Below are density, lattice parameter b and lattice parameter a for 7 crystals of space group P2/m that contain gold. They come from calculations with r2SCAN, carried out in the unnamed code. The mean atomic masses were worked out from the formulas alone.

| crystal | mean atomic mass (u) | density (g/cm³) | b (Å) | a (Å) |
|---|---|---|---|---|
| CaCuAuSn2 | 107.6 | 7.81 | 4.366 | 4.9826 |
| Ni2CuAuSn4 | 106.6 | 9.46 | 4.077 | 5.1987 |
| In4Cu7Au | 91.8 | 10.01 | 4.370 | 5.4274 |
| In4Co7Au | 89.1 | 10.29 | 4.298 | 5.3474 |
| In4Ni7Au | 88.9 | 10.52 | 4.240 | 5.2873 |
| CuAuPd | 122.3 | 13.71 | 2.947 | 4.5724 |
| Ni2Cu3Au3 | 112.4 | 13.79 | 2.761 | 4.5017 |

The largest lattice parameter a in the table belongs to In4Cu7Au (5.4274 Å), the smallest to Ni2Cu3Au3 (4.5017 Å). On the whole, the mean atomic mass falls as the lattice parameter a rises: where the lattice parameter a is larger, the mean atomic mass is mostly lower.

In4Cu7Au and In4Ni7Au go against this tendency. In4Cu7Au has the larger lattice parameter a (5.4274 Å against 5.2873 Å), yet its mean atomic mass is higher (91.8 u against 88.9 u). Among the 3 crystals that contain indium, the mean lattice parameter a is 5.3540 Å, compared with 4.8138 Å for the remaining ones.